We report here the elastic constant C44, minimum optical phonon frequency and elastic constant C33 of 15 crystals of three elements, as calculated at the PBEsol level in VASP.

```
crystal   structure  C44 (GPa)  min. optical phonon at Γ (cm⁻¹)  C33 (GPa)
VSiGe          I4mm     178.29                            219.8        344
AlRh2Mo      P4/mmm     174.36                            144.9        364
ZnHg2S3        P3m1      17.54                             21.9        113
Si2GeC        I-42d     122.72                            146.4        212
Al3Sb2As      I-4m2      39.67                             58.9         86
Ta4NbP5       P-6m2     211.60                             84.5        436
HfNi2Si2     I4/mmm     100.41                            139.5        297
Cs2Pb2O3       R-3m       7.67                            -35.9         38
Mg3Te2S       I-4m2      17.61                             45.4         45
CaAg2S2       P-3m1      32.76                             78.6        104
TiRu6Mo      P4/mmm     183.55                            126.8        424
CsBiSe2        R-3m      23.24                             45.2         64
LiMgSb       P4/nmm      32.13                             69.4         72
RbPF6           R-3       5.31                             37.6         38
LiAuSe       P4/mmm       0.97                            -85.7        250
```

In general, the elastic constant C33 tends to be higher where the elastic constant C44 is higher. CsBiSe2 and LiAuSe depart from this pattern: with 23.24 GPa against 0.97 GPa, CsBiSe2 has the higher elastic constant C44, yet its elastic constant C33 of 64 GPa is lower than the 250 GPa found for LiAuSe. Crystals that contain sulfur, of which there are 3, show a mean elastic constant C33 of 87 GPa, against 219 GPa for the rest of the table. By convention, imaginary phonon frequencies are reported here as negative numbers, and their appearance signals that the structure is not stable in this form.